Computed maximum atomic spin moment and gap between filled and empty levels in point defects in crystals that contain nitrogen

This table holds the maximum atomic spin moment and gap between filled and empty levels of 8 point defects in crystals that contain nitrogen. All values were computed in CP2K at the PBE+D3(BJ) level. Structural relaxation was done first, with r2SCAN, and the calculations here were run on the resulting structures.

\begin{tabular}{lrrrr}
\hline
crystal & crystal structure & defect & max. spin moment of an atom (μB) & gap between filled and empty levels (eV) \\
\hline
H4NF & P6\_3mc & H vacancy (site 2 of 2), cell of 35 atoms & 0.985 & 1.772 \\
SiGeN2O & P2\_1 & 25\% As & 0.925 & 0.891 \\
Al2GaInN4 & I-4 & Ga vacancy, cell of 39 atoms & 0.702 & 0.289 \\
AlN & zinc blende & Si-doped, cell of 32 atoms & 0.487 & 0.000 \\
Al3P2N & P3m1 & Ge-doped, cell of 24 atoms & 0.442 & 0.000 \\
AlBN2 & Pmc2\_1 & Pb-doped, cell of 32 atoms & 0.323 & 0.225 \\
MgGeN2 & R-3m & Ag-doped, cell of 28 atoms & 0.215 & 0.000 \\
Si5GeN8 & I-4 & 20\% In & 0.171 & 0.000 \\
\hline
\end{tabular}

Sorting by maximum atomic spin moment roughly sorts by gap between filled and empty levels as well, in the same direction. One case against the tendency: Si-doped AlN has a maximum atomic spin moment of 0.487 μB and Pb-doped AlBN2 one of 0.323 μB, but the gap between filled and empty levels of Si-doped AlN (0.000 eV) is smaller than that of Pb-doped AlBN2 (0.225 eV). Split by whether they contain aluminium, the crystals give mean gaps between filled and empty levels of 0.129 eV (the 4 that do) and 0.666 eV (the rest).